### Crystals that contain strontium compared by band gaps

The table lists the band gaps of 9 crystals that contain strontium, calculated with PBE in CP2K. Structural relaxation was done separately, with r2SCAN. Unlike the other columns, the mean atomic mass follows directly from the formula.

```
crystal     structure  mean atomic mass (u)  band gap (eV)
SrTiAl2O6      P4/mmm                    29           0.38
SrHfAl2O6      P4/mmm                    42           2.20
Ba3SrTa2O9      P-3m1                    67           3.42
SrZrAl2O6      P4/mmm                    33           1.80
Sr2NiTeO6        C2/m                    46           0.98
Sr2HfTiO6      P4/mmm                    50           1.82
Sr2ZrO4        I4/mmm                    47           3.19
Sr2MgTeO6       Fm-3m                    42           2.54
SrHf2SnO6        Amm2                    66           3.47
```

Crystals with a higher mean atomic mass tend to have a larger band gap as well. Compare Sr2HfTiO6 and Sr2MgTeO6: Sr2HfTiO6 has the higher mean atomic mass, 50 u against 42 u, yet its band gap of 1.82 eV is smaller than the 2.54 eV found for Sr2MgTeO6. The series SrTiAl2O6 0.38 eV, SrZrAl2O6 1.80 eV, SrHfAl2O6 2.20 eV shows the band gap going up at each step down the group.

Usually, PBE gives band gaps smaller than those measured. Whether every one of these crystals can actually be made is not settled by such calculations. Some of them exist only on paper.